We computed minimum direct gap and volume per atom with PBEsol in VASP for 12 crystals that contain zinc, and the table gives the results.

```
crystal             minimum direct gap (eV)  volume per atom (Å³)
Zn6CdO7 (Imm2)                          0.3                  12.4
Ti2ZnCdO6 (R3)                          3.1                  11.0
Zn2WGeO6 (R3)                           1.7                  11.9
Zn3CdF8 (C2/m)                          3.0                  12.5
ZnCd3Te2Se2 (P3m1)                      0.2                  29.6
ZnGeO3 (R32)                            1.8                   9.9
BaSrZnO3 (Imm2)                         1.0                  16.2
ZnCd5SeS5 (P3m1)                        0.7                  24.4
LiZnAgS2 (I-4m2)                        0.8                  16.8
Zn3BeTe4 (P3m1)                         1.6                  26.5
SrZn2P2 (P-3m1)                         0.9                  19.9
Mg6ZnO7 (C2/m)                          4.0                   9.4
```

- For the volume per atom, the extremes are ZnCd3Te2Se2 (29.6 Å³) and Mg6ZnO7 (9.4 Å³).
- If you compare crystals two at a time, the one with the larger volume per atom mostly has the smaller minimum direct gap.
- Look at Zn3BeTe4 and Zn6CdO7 to see that the rule is not strict: Zn3BeTe4 has a larger volume per atom (26.5 Å³ against 12.4 Å³), but a larger minimum direct gap (1.6 eV against 0.3 eV).
- A mean volume per atom of 11.8 Å³ holds for the 6 crystals that contain oxygen, while the rest average 21.6 Å³.

These calculations say nothing about whether every crystal here can actually be made. Some are known only on paper.